Here are 6 point defects in crystals that contain oxygen. The columns show maximum gap near the Fermi level and maximum atomic spin moment. These are calculated values. The method is PBE, and the program is CP2K. The crystal structures were relaxed beforehand with PBEsol.

```
crystal  crystal structure                            defect  max. gap near the Fermi level (eV)  max. spin moment of an atom (μB)
ScAlO3                 R3c                          12.5% Zr                                 4.1                               0.5
SiO2                P3_121                          11.1% Sb                                 3.2                               0.5
V2Pb3O8                 C2        Al-doped, cell of 26 atoms                                 2.3                               0.4
SrTiO3                 R3m                           14.3% V                                 1.4                               0.8
SnO2              P4_2/mnm  F interstitial, cell of 25 atoms                                 0.6                               0.3
MgZn3O4                 Pm        Ni-doped, cell of 32 atoms                                 0.3                               1.6
```

The maximum atomic spin moment and the maximum gap near the Fermi level show no clear relation in this table. ScAlO3 with 12.5% Zr has the largest maximum gap near the Fermi level in the table, at 4.1 eV. Ni-doped MgZn3O4 has the smallest, at 0.3 eV.